Debye temperature and elastic constant C33 of crystals of three elements

We calculate the Debye temperature and elastic constant C33 of 13 crystals of three elements with PBE, using VASP 6.6.1, and collect the results in the table below.

| crystal | structure | elastic Debye temperature (K) | C33 (GPa) |
|---|---|---|---|
| HfNbN2 | P-6m2 | 567.89 | 577.1 |
| HfNbC2 | P-6m2 | 549.96 | 427.0 |
| MnAs2O6 | P-31m | 526.90 | 164.0 |
| Mg3SeO2 | P-3m1 | 486.71 | 198.8 |
| MgZnO2 | P3m1 | 475.99 | 171.2 |
| CdAs2O6 | P-31m | 471.57 | 152.3 |
| NiPtRu2 | P4mm | 436.31 | 359.9 |
| GaPO4 | I-4 | 342.48 | 56.4 |
| ZrSnTe | P4/nmm | 301.00 | 164.3 |
| RbLiS | P6_3/mmc | 288.43 | 43.2 |
| Ga2InSb3 | P6_3mc | 216.41 | 89.3 |
| ZnCdSe2 | P3m1 | 211.99 | 92.3 |
| SnPbTe2 | R-3m | 194.74 | 60.3 |

As a rule, where the elastic constant C33 is higher, the Debye temperature is higher too. One departure is seen for NiPtRu2, whose elastic constant C33 of 359.9 GPa is higher than the 164.0 GPa of MnAs2O6, while its Debye temperature of 436.31 K is lower than the 526.90 K of MnAs2O6. A further case is ZnCdSe2, which has a higher elastic constant C33 than GaPO4 (92.3 GPa and 56.4 GPa) but a Debye temperature that is lower than the one for GaPO4 (211.99 K versus 342.48 K). For elastic constant C33, the values run between 43.2 GPa for RbLiS and 577.1 GPa for HfNbN2.